I calculated the volume per atom, band gap and bulk modulus of 17 crystals of space group I-4m2 with PBEsol in Quantum ESPRESSO, and the table below lists the results.

| crystal | volume per atom (Å³) | band gap (eV) | bulk modulus (GPa) |
|---|---|---|---|
| TiSi2SnO8 | 10.15 | 2.84 | 222.2 |
| TiSiO4 | 10.05 | 2.14 | 218.4 |
| AlB2PN2 | 9.31 | 0.84 | 216.7 |
| GaB2PN2 | 9.55 | 0.78 | 213.5 |
| ZrSiGeSnO8 | 11.28 | 2.89 | 196.4 |
| InB2PN2 | 10.67 | 0.00 | 188.5 |
| PdPtGe | 16.22 | 0.00 | 184.4 |
| Sc2AlN3 | 12.89 | 2.03 | 162.0 |
| Y2AsPO8 | 12.55 | 4.19 | 139.6 |
| AlB2As3 | 16.46 | 0.46 | 109.0 |
| Zn2HgS3 | 21.08 | 0.86 | 72.6 |
| AlGa2As3 | 22.74 | 0.82 | 70.8 |
| SiGe9 | 22.48 | 0.23 | 70.0 |
| Ga2InSbAs2 | 26.41 | 0.00 | 58.1 |
| ZrHfS4 | 22.90 | 0.26 | 57.2 |
| Ga2InSb2P | 27.28 | 0.00 | 55.8 |
| ZrHfSe4 | 25.41 | 0.00 | 48.3 |

Of all entries, TiSi2SnO8 comes out with the highest bulk modulus (222.2 GPa), while ZrHfSe4 has the lowest (48.3 GPa). On the whole, the volume per atom is smaller where the bulk modulus is higher.

An exception I find is TiSi2SnO8, whose bulk modulus (222.2 GPa) is higher than that of AlB2PN2 (216.7 GPa) while its volume per atom (10.15 Å³) is larger than that of AlB2PN2 (9.31 Å³). In the series AlB2PN2 216.7 GPa, GaB2PN2 213.5 GPa, InB2PN2 188.5 GPa, where only one element changes down its group, the bulk modulus decreases every time. For the 4 entries that contain nitrogen, the mean bulk modulus comes to 195.2 GPa, compared with 115.6 GPa for all others.